Point defects in crystals that contain niobium: distance to the site's neighbours and change in volume per atom

The table below lists the distance to the site's neighbours and change in volume per atom of 11 point defects in crystals that contain niobium, all calculated with MACE-MPA-0+D3(BJ) in MACE 0.3.16.

| crystal | crystal structure | defect | mean distance to neighbours (Å) | change in volume (%) |
|---|---|---|---|---|
| Nb4As3P | C2 | W-doped, cell of 32 atoms | 2.551 | −0.48 |
| Li16Nb2N8O | R-3 | Na-doped, cell of 27 atoms | 2.422 | 3.97 |
| KNbCl6 | P2_1 | Ta-doped, cell of 32 atoms | 2.365 | 0.19 |
| TaNbN2 | Cm | Mo-doped, cell of 32 atoms | 2.215 | −0.44 |
| NbNO | P2_1/c | 12.5% C | 2.118 | 0.40 |
| Nb4Ag2O11 | R3c | N-doped, cell of 34 atoms | 2.046 | 0.08 |
| NbAlO4 | Pnc2 | Co-doped, cell of 24 atoms | 2.025 | 1.69 |
| NaNbO3 | R3c | Zr-doped, cell of 30 atoms | 2.024 | 1.39 |
| Ta3NbO10 | Cm | 5% N | 2.001 | 0.22 |
| Nb2O5 | C2/c | 12.5% V | 1.945 | −1.53 |
| Ba3SrNb2O9 | P-3m1 | Ta-doped, cell of 30 atoms | 1.917 | −0.44 |

If you sort by distance to the site's neighbours, W-doped Nb4As3P comes out on top with 2.551 Å and Ta-doped Ba3SrNb2O9 at the bottom with 1.917 Å. In this table I can't see any clear relation between change in volume per atom and distance to the site's neighbours. If you take the 8 entries that contain oxygen, their distance to the site's neighbours averages 2.062 Å. For the others the average is 2.377 Å.